For 10 crystals of space group I4/mmm the table gives minimum direct gaps. The numbers were calculated with revPBE, run in FLEUR. The crystal structures were relaxed beforehand with PBEsol, a different method from the one used here. The mean atomic mass column comes from the formula alone, not from the calculations.

```
crystal   mean atomic mass (u)  minimum direct gap (eV)
Mg3Sn2O5                 39.03                     1.33
TiPb2O4                  75.18                     1.46
Bi2SO2                   96.40                     1.66
Ba2TiO4                  55.22                     2.04
Ag3Cl2F                  68.92                     2.20
Sr2TiO4                  41.01                     2.21
Mg3Cd2O5                 37.77                     2.28
Mg3Zn2O5                 28.37                     3.22
Na3Cl2F                  26.48                     5.31
Li3Cl2F                  18.45                     6.60
```

A higher mean atomic mass usually comes with a smaller minimum direct gap here, with some exceptions. Take Ag3Cl2F and Mg3Sn2O5: the mean atomic mass is higher for Ag3Cl2F (68.92 u against 39.03 u), but the minimum direct gap is larger (2.20 eV against 1.33 eV). Split the table: the 3 crystals that contain chlorine average 4.70 eV in minimum direct gap, the remaining ones 2.03 eV.